Table of point defects in crystals that contain hafnium with computed maximum atomic spin moment and maximum gap near the Fermi level

For 10 point defects in crystals that contain hafnium, we calculated maximum atomic spin moment and maximum gap near the Fermi level with LDA as implemented in VASP, and the results are collected below. The crystal structures had been relaxed beforehand, using PBE.

| crystal | crystal structure | defect | max. spin moment of an atom (μB) | max. gap near the Fermi level (eV) |
|---|---|---|---|---|
| HfSn3O8 | P2/m | 6.25% N | 0.6 | 0.5 |
| HfO2 | P2_1/c | Cu-doped, cell of 24 atoms | 0.3 | 3.5 |
| HfTiGe2O8 | I-4m2 | Ga-doped, cell of 24 atoms | 0.1 | 2.8 |
| HfSiGe2O8 | P2 | Ge vacancy (site 1 of 2), cell of 23 atoms | 0.5 | 3.2 |
| HfSiC2 | R3m | Si vacancy, cell of 27 atoms | 0.0 | 0.9 |
| ZrHfO4 | C2/m | 25% Sb | 0.2 | 2.3 |
| Hf3TiO8 | I-42m | H interstitial, cell of 25 atoms | 0.5 | 3.4 |
| Zr3HfO8 | I-42m | Cu interstitial, cell of 25 atoms | 0.1 | 2.4 |
| HfTiSi2O8 | I-4m2 | P-doped, cell of 36 atoms | 0.3 | 0.9 |
| ZrHfGe2O8 | I-4 | Ge vacancy (site 1 of 2), cell of 23 atoms | 0.6 | 3.3 |

There is no obvious pattern linking the maximum gap near the Fermi level to the maximum atomic spin moment in these results. At one end of the maximum gap near the Fermi level range we find Cu-doped HfO2 with 3.5 eV, and at the other end HfSn3O8 with 6.25% N with 0.5 eV.